## Calculated elastic constant C33 and Young's modulus for crystals of space group P-62m

I ran PET-OMat-S calculations in UPET 0.3.1 for 9 crystals of space group P-62m. The table gives their elastic constant C33 and Young's modulus. The mean atomic mass is simply taken from the composition.

| crystal | C33 (GPa) | Young's modulus (GPa) | mean atomic mass (u) |
|---|---|---|---|
| ScAuP | 153.75 | 62.51 | 91.0 |
| SrLiP | 96.71 | 68.49 | 41.8 |
| TiCrSb | 88.79 | 82.72 | 73.9 |
| YZnSi | 123.47 | 92.36 | 60.8 |
| Zr6Sn2B | 161.61 | 153.13 | 88.4 |
| Hf6Sn2B | 156.66 | 157.74 | 146.6 |
| Ti6Sn2B | 168.19 | 168.58 | 59.5 |
| Mn3Co3AsP2 | 263.60 | 199.00 | 53.2 |
| TaC | 607.74 | 336.79 | 96.5 |

The highest Young's modulus belongs to TaC, with 336.79 GPa. The lowest belongs to ScAuP, with 62.51 GPa. Crystals with a higher Young's modulus mostly have a higher elastic constant C33 as well. It is a tendency, not a strict rule. TiCrSb and ScAuP go against this. TiCrSb has the higher Young's modulus, 82.72 GPa against 62.51 GPa. Yet its elastic constant C33 is lower, 88.79 GPa against 153.75 GPa. Moving one element down its group, we get Ti6Sn2B 168.58 GPa, Zr6Sn2B 153.13 GPa, Hf6Sn2B 157.74 GPa. The Young's modulus neither rises nor falls throughout.